### Crystals of space group Cmcm: effective electron mass, band gap and mean nearest-neighbour distance

The effective electron mass, band gap and mean nearest-neighbour distance given here for 11 crystals of space group Cmcm are computed values. They come from PBEsol calculations carried out with GPAW.

| crystal | electron mass (mₑ) | band gap (eV) | mean nearest-neighbour distance (Å) |
|---|---|---|---|
| NaHO | 0.5 | 3.02 | 1.419 |
| MgSO4 | 0.5 | 5.71 | 1.573 |
| CdAgPO4 | 0.4 | 0.91 | 1.761 |
| MgHgHF3 | 0.7 | 2.87 | 1.838 |
| MgZnHF3 | 0.9 | 4.85 | 1.855 |
| MgCdHF3 | 1.0 | 4.17 | 1.903 |
| Sn2IF3 | 0.4 | 2.15 | 2.393 |
| Li2AuCl3 | 0.6 | 1.70 | 2.435 |
| Li9Sb2As | 0.3 | 0.46 | 2.606 |
| CsCu2I3 | 0.3 | 2.11 | 2.803 |
| CsAuSe | 0.3 | 1.62 | 2.826 |

There is a tendency for band gap and effective electron mass to move in the same direction. Crystals with a larger band gap mostly show a larger effective electron mass. The trend does not hold for MgSO4 and MgHgHF3. MgSO4 has a larger band gap than MgHgHF3 (5.71 eV and 2.87 eV). Its effective electron mass of 0.5 mₑ is still smaller than the 0.7 mₑ of MgHgHF3. Splitting the table helps here. The 4 crystals that contain magnesium average 0.8 mₑ in effective electron mass, and the rest average 0.4 mₑ.